**Table of net spin moment per atom outside the frozen 4f shells and formation energy for crystals that contain neodymium**

This table records the net spin moment per atom outside the frozen 4f shells and formation energy calculated for 19 crystals that contain neodymium. VASP 6.6.1 was used with PBE throughout. The mean atomic mass was taken from the formula and was not calculated.

```json
[
  {"crystal": "Nd3Ni3Bi4 (I-43d)", "net moment per atom, without frozen 4f (μB)": 0.000, "mean atomic mass (u)": 144, "formation energy (eV/atom)": -0.59},
  {"crystal": "Nd11In9Ni4 (Cmmm)", "net moment per atom, without frozen 4f (μB)": 0.000, "mean atomic mass (u)": 119, "formation energy (eV/atom)": -0.49},
  {"crystal": "Nd3Mn2Sn7 (Cmmm)", "net moment per atom, without frozen 4f (μB)": 0.000, "mean atomic mass (u)": 114, "formation energy (eV/atom)": -0.39},
  {"crystal": "Nd5Co2As (I4/mcm)", "net moment per atom, without frozen 4f (μB)": 0.000, "mean atomic mass (u)": 114, "formation energy (eV/atom)": -0.37},
  {"crystal": "Nd10CrSi3Ge2 (Fmm2)", "net moment per atom, without frozen 4f (μB)": 0.059, "mean atomic mass (u)": 108, "formation energy (eV/atom)": -0.46},
  {"crystal": "Nd3V4Cd3 (I-4)", "net moment per atom, without frozen 4f (μB)": 0.074, "mean atomic mass (u)": 97, "formation energy (eV/atom)": 0.29},
  {"crystal": "Nd3FeP2 (Pnma)", "net moment per atom, without frozen 4f (μB)": 0.000, "mean atomic mass (u)": 92, "formation energy (eV/atom)": -0.95},
  {"crystal": "Nd4Ga12Fe (Im-3m)", "net moment per atom, without frozen 4f (μB)": 0.112, "mean atomic mass (u)": 86, "formation energy (eV/atom)": -0.53},
  {"crystal": "Nd2MnFe3Ge4 (P-4m2)", "net moment per atom, without frozen 4f (μB)": 0.311, "mean atomic mass (u)": 80, "formation energy (eV/atom)": -0.45},
  {"crystal": "Nd2Ni3SiGe4 (Ibam)", "net moment per atom, without frozen 4f (μB)": 0.000, "mean atomic mass (u)": 78, "formation energy (eV/atom)": -0.68},
  {"crystal": "NdGaCo4 (P6/mmm)", "net moment per atom, without frozen 4f (μB)": 0.716, "mean atomic mass (u)": 75, "formation energy (eV/atom)": -0.19},
  {"crystal": "NdGa4Co9 (I4/mcm)", "net moment per atom, without frozen 4f (μB)": 0.599, "mean atomic mass (u)": 68, "formation energy (eV/atom)": -0.23},
  {"crystal": "Nd2Ga2Fe15 (R-3m)", "net moment per atom, without frozen 4f (μB)": 1.563, "mean atomic mass (u)": 67, "formation energy (eV/atom)": 0.00},
  {"crystal": "NdTm2Co11C4 (P6/mmm)", "net moment per atom, without frozen 4f (μB)": 0.253, "mean atomic mass (u)": 65, "formation energy (eV/atom)": -0.15},
  {"crystal": "Nd2Ni7Si4 (Pmn2_1)", "net moment per atom, without frozen 4f (μB)": 0.000, "mean atomic mass (u)": 62, "formation energy (eV/atom)": -0.69},
  {"crystal": "Nd2MnFe3Si4 (P-4m2)", "net moment per atom, without frozen 4f (μB)": 0.242, "mean atomic mass (u)": 62, "formation energy (eV/atom)": -0.60},
  {"crystal": "Nd2Mn3FeSi4 (P-4m2)", "net moment per atom, without frozen 4f (μB)": 0.624, "mean atomic mass (u)": 62, "formation energy (eV/atom)": -0.57},
  {"crystal": "Nd2Ga3Fe14C2 (C2/m)", "net moment per atom, without frozen 4f (μB)": 1.242, "mean atomic mass (u)": 62, "formation energy (eV/atom)": -0.10},
  {"crystal": "NdAl4Fe4Ni4 (I4/mmm)", "net moment per atom, without frozen 4f (μB)": 0.752, "mean atomic mass (u)": 55, "formation energy (eV/atom)": -0.26}
]
```

Similar mean atomic masses did not mean similar net spin moments per atom outside the frozen 4f shells. NdGa4Co9 and Nd2Ga2Fe15 had mean atomic masses of 68 u and 67 u but net spin moments per atom outside the frozen 4f shells of 0.599 μB and 1.563 μB. Where the mean atomic mass was higher, the net spin moment per atom outside the frozen 4f shells was usually smaller.

Nd2MnFe3Ge4 and Nd2Ni7Si4 went against this. With a mean atomic mass of 80 u, Nd2MnFe3Ge4 exceeded Nd2Ni7Si4, at 62 u, yet the net spin moment per atom outside the frozen 4f shells of Nd2MnFe3Ge4 was 0.311 μB and thus larger than the 0.000 μB of Nd2Ni7Si4. In the comparison of NdGaCo4 with Nd2MnFe3Si4, the tendency was broken as well. The mean atomic mass of NdGaCo4 was higher than that of Nd2MnFe3Si4 (75 u against 62 u), but its net spin moment per atom outside the frozen 4f shells was larger (0.716 μB against 0.242 μB). Averaged over the 5 crystals that contain gallium, the net spin moment per atom outside the frozen 4f shells was 0.846 μB. For the rest it was 0.165 μB.